### Computed band gaps of crystals of space group Pmma

In VASP 6.6.1, we ran PBEsol calculations on 9 crystals of space group Pmma. The table holds the resulting band gaps. The crystal structures were relaxed beforehand with PBE, a different method from the one used for these calculations. The mean atomic mass follows from the formula of each crystal, so it is not a calculated result.

```json
[
  {"crystal": "HfPtSi2", "band gap (eV)": 0.000, "mean atomic mass (u)": 107.44},
  {"crystal": "HfTiSiGe", "band gap (eV)": 0.000, "mean atomic mass (u)": 81.77},
  {"crystal": "SiSn", "band gap (eV)": 0.000, "mean atomic mass (u)": 73.40},
  {"crystal": "ZnCdPbO4", "band gap (eV)": 0.000, "mean atomic mass (u)": 64.14},
  {"crystal": "ZnCdSnO4", "band gap (eV)": 0.314, "mean atomic mass (u)": 51.50},
  {"crystal": "SiGe", "band gap (eV)": 0.181, "mean atomic mass (u)": 50.36},
  {"crystal": "LaTiNO2", "band gap (eV)": 0.776, "mean atomic mass (u)": 46.56},
  {"crystal": "ZnCdGeO4", "band gap (eV)": 0.544, "mean atomic mass (u)": 44.92},
  {"crystal": "ZnCdSiO4", "band gap (eV)": 1.012, "mean atomic mass (u)": 38.55}
]
```

The mean atomic mass and the band gap tend to move in opposite directions in this table, although not every pair of crystals follows the pattern. One exception is ZnCdSnO4, whose mean atomic mass of 51.50 u is higher than the 50.36 u of SiGe, whilst its band gap, 0.314 eV, is larger than 0.181 eV. Averaged over the 5 crystals that contain oxygen, the band gap comes to 0.529 eV. The other crystals average 0.045 eV.